The table below lists the band gaps of 9 crystals of space group I-4m2, calculated with HSE06@PBE in GPAW. The crystal structures had been relaxed with PBE before these calculations. The mean atomic mass is not a result of the calculations but follows directly from the formula.

| crystal | mean atomic mass (u) | band gap (eV) |
|---|---|---|
| AlIn2As3 | 80 | 0.769 |
| Al3BiSb2 | 89 | 1.221 |
| AlIn2N3 | 50 | 1.349 |
| AlIn2P3 | 58 | 1.863 |
| Al3AsP2 | 36 | 2.208 |
| KNaPdH4 | 25 | 3.538 |
| Zr2SiSnO8 | 38 | 5.185 |
| ZrHfSiGeO8 | 42 | 6.649 |
| NaGaF4 | 28 | 6.893 |

Crystals with a higher mean atomic mass mostly have a smaller band gap. Not every pair follows the pattern. For ZrHfSiGeO8 and Al3AsP2, the mean atomic masses are 42 u and 36 u, so ZrHfSiGeO8 has the higher mean atomic mass, yet the band gaps are 6.649 eV and 2.208 eV, and the band gap of ZrHfSiGeO8 is the larger one. For AlIn2N3 1.349 eV, AlIn2P3 1.863 eV, AlIn2As3 0.769 eV, where a single element moves down its group, the band gap goes up at some steps and down at others.